### Computed maximum atomic spin moment and work function of films with (100) faces

The following table covers 6 films with (100) faces. It shows their calculated maximum atomic spin moment and work function, obtained with LDA in Quantum ESPRESSO.

| crystal | crystal structure | film | max. spin moment of an atom (μB) | work function (eV) |
|---|---|---|---|---|
| Ni5Pd2(100) | C2/m | 12.5 Å | 0.79 | 5.2 |
| Ni2Pt(100) | I4/mmm | 5.3 Å | 0.84 | 5.5 |
| TaMnGe4(100) | C2/m | 16.3 Å | 1.29 | 4.9 |
| Cr3Fe2(100) | C2/m | 17.1 Å | 1.57 | 4.6 |
| Co3Pd4(100) | C2/m | 15.7 Å | 2.01 | 5.1 |
| MnGaSn(100) | P4/nmm | 6.1 Å | 2.41 | 4.8 |

On the whole, a larger work function goes with a smaller maximum atomic spin moment in this table. A few crystals may not follow this. Ni2Pt(100) and Ni5Pd2(100) go against this tendency. Ni2Pt(100) has the larger work function of the two (5.5 eV and 5.2 eV), but its maximum atomic spin moment of 0.84 μB is larger than that of Ni5Pd2(100), which is 0.79 μB.